This section collects density of states near the Fermi level, change in volume per atom and distance to the site's neighbours for 13 point defects in crystals that contain nitrogen. The values are results of PBE calculations carried out with VASP 6.6.1.

```
crystal    crystal structure                                         defect  DOS within 0.4 eV of the Fermi level (states/eV per atom)  change in volume (%)  mean distance to neighbours (Å)
NbN                  WC type                                       5.56% Ta                                                      0.123                  0.01                             2.22
Ta2NbN3                P-62c                                        8.33% V                                                      0.143                 −0.92                             2.15
Hf2CN                   R-3m                      O-doped, cell of 28 atoms                                                      0.233                  0.18                             2.37
Zr4HfC2N3                R3m                     Cl-doped, cell of 30 atoms                                                      0.285                  3.05                             2.60
Hf3CN2                 P-3m1                      P-doped, cell of 24 atoms                                                      0.293                  3.60                             2.44
Zr2HfCrN4                R3m                     Mo-doped, cell of 32 atoms                                                      0.321                  1.13                             2.23
Zr4HfN5                 R-3m                                          20% O                                                      0.349                  0.19                             2.35
Ti2CN                   R-3m                     Mn-doped, cell of 28 atoms                                                      0.353                 −1.00                             2.12
HfTiN2                  Cmmm                      W-doped, cell of 24 atoms                                                      0.417                  0.23                             2.24
Ta2Nb2CN3               P3m1                                         25% Bi                                                      0.425                  7.17                             2.77
Nb3VC2N2               P-6m2                                       8.33% Bi                                                      0.513                  3.23                             2.28
TiMo3N2                 Imm2                                       16.7% In                                                      0.579                  4.93                             2.34
WMoN2                  P-6m2  25% O, +1% biaxial strain in the (0001) plane                                                      0.584                 18.21                             2.43
```

There is a general tendency for the change in volume per atom to be larger in crystals whose distance to the site's neighbours is larger. An exception is found in O-doped Hf2CN and Mo-doped Zr2HfCrN4. The distance to the site's neighbours is 2.37 Å for O-doped Hf2CN and 2.23 Å for Mo-doped Zr2HfCrN4, so O-doped Hf2CN has the larger distance to the site's neighbours, while its change in volume per atom, 0.18 %, is smaller than that of Mo-doped Zr2HfCrN4, 1.13 %. The distance to the site's neighbours ranges from 2.12 Å for Mn-doped Ti2CN to 2.77 Å for Ta2Nb2CN3 with 25% Bi.